Net spin moment per atom and density of states near the Fermi level across crystals that contain iron

The values below are calculated with PBEsol in GPAW 26.7.0 and cover the net spin moment per atom and density of states near the Fermi level of 12 crystals that contain iron. We take the mean atomic mass from the formula, so it does not depend on the calculations.

```
crystal,structure,net moment per atom (μB),DOS within 0.2 eV of the Fermi level (states/eV per atom),mean atomic mass (u)
FeCuCl4,Cmmm,0.7,0.69,43.53
La2MnFeO6,R-3,0.1,0.32,48.46
Sr2FeWO6,Fm-3m,0.4,0.19,51.09
Fe3Ni,Fm-3m,2.1,1.21,56.56
Fe3Co3Ni2,Pmmm,1.7,0.98,57.72
InFe6Si,R-3m,1.4,0.80,59.75
FeSe3C,R-3c,0.3,0.49,60.95
Fe5Co4Pd,P4/mmm,2.1,0.73,62.14
InFe2P,P2_1,0.5,0.69,64.37
FeCo2Pt,P4/mmm,1.6,1.02,92.20
Ta2MnFe,P4/mmm,0.2,0.66,118.17
FeNiPt2,Pmmm,1.0,1.07,126.17
```

The net spin moment per atom mostly increases along with the density of states near the Fermi level: a higher density of states near the Fermi level usually comes with a larger net spin moment per atom. Compared with Fe5Co4Pd, FeNiPt2 has a higher density of states near the Fermi level (1.07 states/eV per atom against 0.73 states/eV per atom) but a smaller net spin moment per atom (1.0 μB against 2.1 μB), contrary to the trend.

The comparison of Ta2MnFe with Sr2FeWO6 yields another exception. Here Ta2MnFe shows the higher density of states near the Fermi level, 0.66 states/eV per atom against 0.19 states/eV per atom, and nonetheless its net spin moment per atom is smaller, 0.2 μB against 0.4 μB. Separating the 3 crystals that contain cobalt from the rest gives mean values of net spin moment per atom of 1.8 μB and 0.7 μB, respectively.